## Calculated Fermi velocity and net spin moment per atom for crystals of three elements

Here we turn to 9 crystals of three elements. Their Fermi velocity and net spin moment per atom, as calculated with RPBE in SIESTA, are listed in the table that follows. Before these calculations were made, the crystal structures had been relaxed with a different method, PBE. We should add that the mean atomic mass does not come from the calculations, since it is fixed by the chemical formula alone.

| crystal | structure | mean Fermi velocity (×10⁵ m/s) | net moment per atom (μB) | mean atomic mass (u) |
|---|---|---|---|---|
| TiTaCo | P3m1 | 2.0 | 0.24 | 96 |
| VPtSi | half-Heusler | 1.6 | 0.33 | 91 |
| Fe2CoPd | R3m | 3.1 | 1.90 | 69 |
| NbCo2Ni | Pmm2 | 2.8 | 0.60 | 67 |
| MnCo2Ni | Pmm2 | 2.0 | 1.62 | 58 |
| FeCoNi | Imm2 | 2.6 | 1.66 | 58 |
| Fe2CoNi | Pmmm | 3.0 | 1.90 | 57 |
| Fe2CoNi | R3m | 2.5 | 1.88 | 57 |
| VCo2Si | Heusler | 2.0 | 0.74 | 49 |

The Fermi velocity is highest for Fe2CoPd, where it reaches 3.1 ×10⁵ m/s, and lowest for VPtSi, where it comes to 1.6 ×10⁵ m/s. The table suggests that the net spin moment per atom generally follows the Fermi velocity: crystals whose Fermi velocity is higher mostly have a net spin moment per atom that is larger too. NbCo2Ni is one case that doesn't fit. Its Fermi velocity of 2.8 ×10⁵ m/s is higher than the 2.0 ×10⁵ m/s of MnCo2Ni. Its net spin moment per atom of 0.60 μB is smaller than the 1.62 μB of MnCo2Ni. If we separate out the 4 crystals that contain iron, their mean Fermi velocity comes to 2.8 ×10⁵ m/s, compared with 2.1 ×10⁵ m/s for the others.